### Films with (10-10) faces: surface energy and work function

Listed below are 19 films with (10-10) faces with their surface energy and work function, as obtained from PBE calculations in GPAW.

| crystal | crystal structure | film | surface energy (J/m²) | work function (eV) |
|---|---|---|---|---|
| SiC(10-10) | NiAs type | 7.5 Å | 2.9 | 6.03 |
| RuRe(10-10) | P-3m1 | 4.8 Å | 2.9 | 4.76 |
| Ta2V3Si(10-10) | P6_3/mmc | 8.6 Å | 2.7 | 4.31 |
| TaN(10-10) | P-62m | 16.6 Å | 2.7 | 4.38 |
| WC(10-10) | NiAs type | 5.1 Å | 2.6 | 4.72 |
| ZrTiN2(10-10) | R-3m | 5.4 Å | 2.5 | 3.80 |
| HfMoP(10-10) | P-62m | 6.0 Å | 2.2 | 4.00 |
| NbN(10-10) | NiAs type | 7.7 Å | 2.2 | 3.59 |
| ZrAlNi(10-10) | P-62m | 6.0 Å | 2.1 | 3.61 |
| HfN(10-10) | NiAs type | 13.6 Å | 2.1 | 3.78 |
| MgAlAu2(10-10) | P6_3/mmc | 11.5 Å | 1.4 | 4.05 |
| HfSiC2(10-10) | P6_3mc | 11.7 Å | 1.3 | 3.85 |
| Sc(10-10) | hcp | 11.5 Å | 1.2 | 3.53 |
| WN(10-10) | wurtzite | 5.1 Å | 1.1 | 4.91 |
| PtPb(10-10) | NiAs type | 15.2 Å | 0.6 | 4.04 |
| Au(10-10) | hcp | 5.0 Å | 0.6 | 5.51 |
| CuAuSn2(10-10) | P-3m1 | 3.7 Å | 0.5 | 4.33 |
| Na2LiSn(10-10) | P6_3/mmc | 13.0 Å | 0.5 | 2.95 |
| NiS(10-10) | NiAs type | 6.0 Å | 0.3 | 5.39 |

The data give no consistent trend of work function with surface energy. Among the 3 crystals that contain gold, the surface energy averages 0.8 J/m². The other crystals average 1.9 J/m².